Calculations with PBE+D3 in SIESTA gave the distance to the site's neighbours and change in volume per atom shown below for 10 point defects in crystals that contain sulfur.

| crystal | crystal structure | defect | mean distance to neighbours (Å) | change in volume (%) |
|---|---|---|---|---|
| Zn2CdS3 | I-4m2 | Au-doped, cell of 30 atoms | 2.4764 | -1.07 |
| Mg2Hg2SeS3 | P3m1 | 12.5% Al | 2.3222 | -0.60 |
| Cd4Se3S | Cm | 16.7% As | 2.6029 | -0.37 |
| Zn2SeS | R3m | 25% P | 2.3325 | 0.13 |
| ZnCd2SeS2 | Imm2 | 10% In | 2.5904 | 1.49 |
| Ga2SeS | R3m | Sb-doped, cell of 28 atoms | 2.6302 | 1.84 |
| Cd4SeS3 | P-43m | Sb-doped, cell of 32 atoms | 2.7714 | 1.99 |
| Cu2ZnSnS4 | I-4 | 12.5% Cl | 2.5955 | 3.10 |
| SnSeS | P-3m1 | I-doped, cell of 24 atoms | 3.0724 | 3.41 |
| ZnHgS2 | P3m1 | 12.5% Sb | 2.6905 | 3.78 |

As a rule, the change in volume per atom is larger for the crystals whose distance to the site's neighbours is larger. Cd4Se3S with 16.7% As departs from the tendency relative to ZnCd2SeS2 with 10% In: a larger distance to the site's neighbours (2.6029 Å against 2.5904 Å) with a smaller change in volume per atom (-0.37 % against 1.49 %). Another deviation occurs between Sb-doped Ga2SeS and Cu2ZnSnS4 with 12.5% Cl. The distance to the site's neighbours is larger for Sb-doped Ga2SeS (2.6302 Å) than for Cu2ZnSnS4 with 12.5% Cl (2.5955 Å), whereas the change in volume per atom is smaller for Sb-doped Ga2SeS (1.84 %) than for Cu2ZnSnS4 with 12.5% Cl (3.10 %).